**Computed maximum atomic spin moment and gap between filled and empty levels for cadmium-doped crystals that contain fluorine**

All entries are calculated values: the maximum atomic spin moment and gap between filled and empty levels of 9 cadmium-doped crystals that contain fluorine, computed with r2SCAN using VASP.

| crystal | crystal structure | defect | max. spin moment of an atom (μB) | gap between filled and empty levels (eV) |
|---|---|---|---|---|
| LiAuF6 | R-3 | Cd-doped, cell of 32 atoms | 0.34 | 0.0 |
| AlF3 | R-3c | Cd-doped, cell of 32 atoms | 0.18 | 0.0 |
| MgInAg2F7 | Imma | Cd-doped, cell of 44 atoms | 0.33 | 0.0 |
| NaIO2F2 | Cmcm | Cd-doped, cell of 24 atoms | 0.24 | 0.0 |
| NaBiF4 | R-3m | Cd-doped, cell of 24 atoms | 0.07 | 0.0 |
| Sr3AlO4F | I4/mcm | Cd-doped, cell of 36 atoms | 0.20 | 0.3 |
| Cs2YAgF6 | Fm-3m | Cd-doped, cell of 40 atoms | 0.37 | 0.3 |
| LiMnF3 | R-3 | Cd-doped, cell of 40 atoms | 4.61 | 0.4 |
| NaHF2 | R-3m | Cd-doped, cell of 32 atoms | 0.38 | 0.4 |

Cd-doped LiMnF3 and Cd-doped NaBiF4 mark the two ends of the maximum atomic spin moment range, at 4.61 μB and 0.07 μB respectively. A larger gap between filled and empty levels is, for most entries, accompanied by a larger maximum atomic spin moment. Cd-doped Sr3AlO4F and Cd-doped LiAuF6 run counter to this tendency. With 0.3 eV, Cd-doped Sr3AlO4F has a larger gap between filled and empty levels than Cd-doped LiAuF6 with 0.0 eV, but a smaller maximum atomic spin moment: 0.20 μB compared with 0.34 μB.